### Band gaps of crystals of space group R32 that contain oxygen: calculated values

Using VASP with rSCAN, I calculated the band gaps of 8 crystals of space group R32 that contain oxygen, and these are the values. The geometries used here had been relaxed with PBE in advance. Only the mean atomic mass is not a calculated quantity here, since it follows from the formula.

| crystal | mean atomic mass (u) | band gap (eV) |
|---|---|---|
| AlBiO3 | 56.8 | 1.56 |
| ScAlO3 | 24.0 | 4.93 |
| SnO2 | 50.2 | 2.63 |
| BaZrAl2O6 | 37.9 | 3.46 |
| SrSc2ZrO6 | 36.5 | 3.60 |
| YAl2InO6 | 35.4 | 2.80 |
| AlInO3 | 38.0 | 2.99 |
| AlGaO3 | 28.9 | 4.45 |

Most crystals with a larger band gap have a lower mean atomic mass. One exception is BaZrAl2O6: its band gap is larger than that of YAl2InO6 (3.46 eV against 2.80 eV), yet its mean atomic mass is higher (37.9 u against 35.4 u).